The table contains 11 iron-doped crystals that contain sulfur. For each crystal it shows the distance to the site's neighbours and change in volume per atom, calculated with PET-OMat-S in UPET.

| crystal | crystal structure | defect | mean distance to neighbours (Å) | change in volume (%) |
|---|---|---|---|---|
| Co2NiS4 | spinel | Fe-doped, cell of 28 atoms | 2.14 | 0.187 |
| Co3S4 | Fd-3m | Fe-doped, cell of 28 atoms | 2.26 | 0.186 |
| Ni3Pb2S2 | R-3m | Fe-doped, cell of 28 atoms | 2.20 | 0.129 |
| Ti2CuS4 | spinel | Fe-doped, cell of 28 atoms | 2.24 | 0.119 |
| Co9S8 | Fm-3m | Fe-doped, cell of 34 atoms | 2.30 | 0.005 |
| CoS | NiAs type | Fe-doped, cell of 36 atoms | 2.39 | −0.021 |
| CoNi2S4 | spinel | Fe-doped, cell of 28 atoms | 2.11 | −0.090 |
| Zn2SeS | P3m1 | Fe-doped, cell of 32 atoms | 2.39 | −0.248 |
| MnS | R-3m | Fe-doped, cell of 28 atoms | 2.47 | −0.318 |
| NiSbS | P2_13 | Fe-doped, cell of 24 atoms | 2.41 | −1.121 |
| SnS2 | I4_1/amd | Fe-doped, cell of 24 atoms | 2.31 | −2.171 |

Crystals with a larger distance to the site's neighbours mostly have a smaller change in volume per atom. This is a tendency, not a strict rule. Compare Fe-doped Co3S4 and Fe-doped CoNi2S4. Fe-doped Co3S4 has the larger distance to the site's neighbours, 2.26 Å against 2.11 Å. Its change in volume per atom, however, is larger: 0.186 % against −0.090 %. Fe-doped Co2NiS4 has the largest change in volume per atom, 0.187 %. Fe-doped SnS2 has the smallest, −2.171 %.